Results on formation energy and lattice parameter a for crystals of space group I-4

This report covers 9 crystals of space group I-4. Their formation energy and lattice parameter a were obtained from MS2 calculations carried out in GPAW and are given in the following table.

```
crystal     formation energy (eV/atom)  a (Å)
Al2CdTe4                       -0.4908  6.186
AlGaAg2Te4                     -0.3025  6.281
AlGaCdTe4                      -0.4220  6.168
Ga4SeC2S                       -0.0786  5.185
AlGaAg2S4                      -0.6534  5.747
In4SeC2S                        0.1679  5.620
Al4SeC2S                       -0.5963  5.093
AlGaAg2Se4                     -0.5105  5.977
Ga2CdTe4                       -0.3572  6.154
```

The values of formation energy and lattice parameter a do not appear to be related in any systematic way here.